# Log entry: elastic constant C12 and Debye temperature of crystals of space group P4/mmm

Calculated values, PBE in CP2K: elastic constant C12 and Debye temperature for 11 crystals of space group P4/mmm, one row per crystal.

```json
[
  {"crystal": "AuPt", "C12 (GPa)": 146.67, "elastic Debye temperature (K)": 177.3},
  {"crystal": "LaPd2Sn", "C12 (GPa)": 72.66, "elastic Debye temperature (K)": 178.0},
  {"crystal": "AlTlSeS", "C12 (GPa)": 41.93, "elastic Debye temperature (K)": 187.0},
  {"crystal": "Li2AlPb", "C12 (GPa)": 3.21, "elastic Debye temperature (K)": 220.6},
  {"crystal": "SnPb3S4", "C12 (GPa)": 51.78, "elastic Debye temperature (K)": 233.3},
  {"crystal": "CdSnSeS", "C12 (GPa)": 50.84, "elastic Debye temperature (K)": 250.0},
  {"crystal": "GeSnSeS", "C12 (GPa)": 54.95, "elastic Debye temperature (K)": 290.7},
  {"crystal": "HfRu2Ge", "C12 (GPa)": 155.92, "elastic Debye temperature (K)": 320.2},
  {"crystal": "Ge2SeS", "C12 (GPa)": 52.70, "elastic Debye temperature (K)": 366.3},
  {"crystal": "Al2CoCu", "C12 (GPa)": 47.05, "elastic Debye temperature (K)": 473.1},
  {"crystal": "TiAl", "C12 (GPa)": 61.97, "elastic Debye temperature (K)": 550.5}
]
```

The elastic constant C12 of HfRu2Ge, 155.92 GPa, is the highest elastic constant C12 here, while that of Li2AlPb, 3.21 GPa, is the lowest elastic constant C12. Sorting by the Debye temperature does not bring the elastic constant C12 into any recognisable order.